The table lists the maximum gap near the Fermi level and defect formation energy of 9 oxygen interstitials, as calculated with PBE+D3(BJ) in Quantum ESPRESSO 7.5.

```
crystal     crystal structure                                                                      defect  max. gap near the Fermi level (eV)  defect formation energy (eV)
MgCl2                    R-3m    O interstitial, +2% biaxial strain in the (0001) plane, cell of 37 atoms                               3.695                         0.556
Be3CS                    P3m1  O interstitial, −1.2% biaxial strain in the (0001) plane, cell of 36 atoms                               1.878                        -1.434
CdH2O2                  P-3m1  O interstitial, −1.6% biaxial strain in the (0001) plane, cell of 46 atoms                               1.513                         1.074
GaInS2                    R3m                                            O interstitial, cell of 29 atoms                               1.244                        -0.543
MgZn2Sn3O6                 Pm                                            O interstitial, cell of 25 atoms                               1.230                        -2.853
GeS2                 P4_2/nmc                                            O interstitial, cell of 25 atoms                               0.971                        -0.315
Hg2GeO4                  Fddd                                            O interstitial, cell of 29 atoms                               0.917                         1.661
InSe                    P-6m2                                            O interstitial, cell of 33 atoms                               0.418                        -1.567
BiSb3Se6                  R3m                                            O interstitial, cell of 31 atoms                               0.217                        -0.336
```

The largest maximum gap near the Fermi level in the table is found for the O interstitial in MgCl2 (3.695 eV), the smallest for the O interstitial in BiSb3Se6 (0.217 eV). For these crystals, the defect formation energy cannot be judged from the maximum gap near the Fermi level, as no clear trend is seen. The defect formation energy is -0.543 eV for the O interstitial in GaInS2 and -2.853 eV for the O interstitial in MgZn2Sn3O6, a clear difference, even though the maximum gap near the Fermi level is almost the same (1.244 eV and 1.230 eV). Defect energies are given for neutral defects, with atoms exchanged with the pure elements.